Each of the 8 crystals that contain hafnium in the table was calculated with HSE06 in VASP 6.6.1, and the columns give the resulting formation energy, minimum direct gap, effective electron mass and effective hole mass.

| crystal | structure | formation energy (eV/atom) | minimum direct gap (eV) | electron mass (mₑ) | hole mass (mₑ) |
|---|---|---|---|---|---|
| HfSiO4 | I4_1/amd | −3.39 | 7.6 | 3.164 | 2.3 |
| HfO2 | Pca2_1 | −3.73 | 6.3 | 1.738 | 1.8 |
| Hf2SiSnO8 | Immm | −2.89 | 3.8 | 0.412 | 1.6 |
| HfSiS4 | I4_1/amd | −1.10 | 2.9 | 0.352 | 0.9 |
| HfCd4SiO8 | P2/m | −1.93 | 2.8 | 0.262 | 2.4 |
| HfS2 | Pca2_1 | −1.59 | 2.3 | 0.785 | 0.4 |
| HfCd2Cu4SnS8 | Amm2 | −0.71 | 1.7 | 0.233 | 0.6 |
| HfPbN2 | P4/nmm | −0.78 | 1.3 | 0.228 | 0.3 |

The effective electron mass ranges from 0.228 mₑ for HfPbN2 to 3.164 mₑ for HfSiO4. The effective electron mass generally follows the minimum direct gap: a larger minimum direct gap mostly comes with a larger effective electron mass. The tendency does not hold for HfSiS4 and HfS2. With 2.9 eV against 2.3 eV, HfSiS4 leads in minimum direct gap, while its effective electron mass of 0.352 mₑ is smaller than the 0.785 mₑ of HfS2. The mean effective electron mass is 1.394 mₑ among the 4 crystals that contain oxygen and 0.400 mₑ among the others.